This section turns to 6 crystals of three elements, whose entropy at 298 K and density were computed with PBEsol as implemented in VASP and are listed in the table that follows.

\begin{tabular}{lrr}
\hline
crystal & entropy at 298 K (J/(K·mol of atoms)) & density (g/cm³) \\
\hline
AlCuPt2 (P4/mmm) & 34 & 14.66 \\
BiAsO4 (I4\_1/a) & 22 & 7.61 \\
YCo2B2 (I4/mmm) & 19 & 6.64 \\
La3AlN (Pm-3m) & 39 & 5.99 \\
YScCu2 (Heusler) & 41 & 5.90 \\
Cd2TeSe (P-4m2) & 45 & 5.75 \\
\hline
\end{tabular}

Within this set, AlCuPt2 has the highest density, at 14.66 g/cm³, whereas Cd2TeSe has the lowest density, at 5.75 g/cm³. The entropy at 298 K and the density tend to run in opposite directions here: a higher entropy at 298 K usually goes together with a lower density. The comparison between AlCuPt2 and YCo2B2 does not fit this picture. The entropy at 298 K of AlCuPt2 is 34 J/(K·mol of atoms), higher than the 19 J/(K·mol of atoms) of YCo2B2, but the density of AlCuPt2 is higher, at 14.66 g/cm³ compared with 6.64 g/cm³.